Calculated band gaps of crystals of three elements

Given: the band gaps of 13 crystals of three elements, as calculated with LDA in ABINIT. Before these calculations, the crystal structures were relaxed with PBE. Only the mean atomic mass is taken from the formula. The calculations do not supply it.

| crystal | structure | band gap (eV) | mean atomic mass (u) |
|---|---|---|---|
| ScBN2 | P3m1 | 2.0 | 20.95 |
| Ti2GeO6 | C222 | 3.6 | 29.37 |
| AlGaBi2 | P-4m2 | 0.0 | 128.67 |
| HfGeO4 | Pc | 3.3 | 52.52 |
| NiMoSi | half-Heusler | 0.0 | 60.91 |
| Si6GeSn5 | P3m1 | 0.0 | 69.56 |
| SiGeO4 | F-43m | 4.0 | 27.45 |
| SnSiO4 | I4_1/amd | 1.8 | 35.13 |
| Mg3ZnO4 | Cmmm | 3.2 | 25.29 |
| RbMgF3 | cubic perovskite | 6.6 | 33.35 |
| TaNb2N3 | P-6m2 | 0.0 | 68.13 |
| AlAgO2 | R-3m | 1.4 | 41.71 |
| Mn3ZnN | Pm-3m | 0.0 | 48.84 |

Where the band gap is larger, the mean atomic mass tends to be lower. The tendency does not hold for RbMgF3 against ScBN2. With a band gap of 6.6 eV against 2.0 eV, RbMgF3 still has a mean atomic mass of 33.35 u, which is higher than the 20.95 u of ScBN2. Compare HfGeO4 with SnSiO4 as well. The band gap of HfGeO4 is larger (3.3 eV versus 1.8 eV), while its mean atomic mass is higher (52.52 u versus 35.13 u), which is another exception.